Calculated mean nearest-neighbour distance and formation energy for crystals of space group P6_222

Listed are 11 crystals of space group P6_222 with their mean nearest-neighbour distance and formation energy, as calculated in VASP with PBE. The mean atomic mass was derived from the formula alone.

```
crystal,mean atomic mass (u),mean nearest-neighbour distance (Å),formation energy (eV/atom)
MoSn2,111.1,2.92,0.189
TaAl2,78.3,2.72,-0.067
LaAl2P,56.0,2.66,-0.440
Mg2Ni,35.8,2.64,-0.179
TaSi2,79.0,2.58,-0.473
LaAl2B,50.9,2.43,-0.172
WC2,69.3,2.16,1.211
MoC2,40.0,2.14,1.170
SnO2,50.2,1.95,-1.257
TiO2,26.6,1.82,-3.035
BeF2,15.7,1.56,-3.260
```

In mean nearest-neighbour distance, the table spanned 1.56 Å (BeF2) to 2.92 Å (MoSn2). In most pairs of crystals, the one with the higher mean atomic mass also had the larger mean nearest-neighbour distance. The comparison of WC2 with Mg2Ni ran the other way. With 69.3 u against 35.8 u, WC2 had the higher mean atomic mass, yet its mean nearest-neighbour distance of 2.16 Å was smaller than the 2.64 Å of Mg2Ni. Another exception was found for TaSi2 and LaAl2P. The mean atomic mass of TaSi2 was higher (79.0 u against 56.0 u for LaAl2P), but its mean nearest-neighbour distance of 2.58 Å was smaller than the 2.66 Å of LaAl2P.